We calculated the maximum atomic spin moments of 13 crystals of space group C2/m with revPBE in FLEUR. The results are collected in the table below. Before these calculations, the structures had been relaxed with PBEsol, which is a different method. The column with the mean atomic mass was not calculated. It is obtained from the formula of each crystal.

| crystal | mean atomic mass (u) | max. spin moment of an atom (μB) |
|---|---|---|
| Mn2PtIr | 124 | 1.641 |
| FeCo3Ni3Pt | 75 | 2.868 |
| Mn2CuIr | 91 | 2.704 |
| NbMnSi2Pb2 | 103 | 3.647 |
| Mn3CoNi2Pt2 | 91 | 3.253 |
| NaVO2 | 26 | 1.433 |
| MnCo3Ni2Pt2 | 92 | 3.144 |
| TaMnSi2Pb2 | 118 | 3.652 |
| Mn2PdIr | 102 | 3.167 |
| La2MnAlO6 | 46 | 3.354 |
| Fe2Ni5 | 58 | 2.674 |
| La2AlFeO6 | 46 | 3.981 |
| CoAgAu2 | 140 | 1.810 |

The largest maximum atomic spin moment in the table belongs to La2AlFeO6 (3.981 μB), and the smallest to NaVO2 (1.433 μB). In this table, the maximum atomic spin moment and the mean atomic mass show no clear relation.

These calculations say nothing about whether every crystal listed can actually be made. Some are known only from calculations.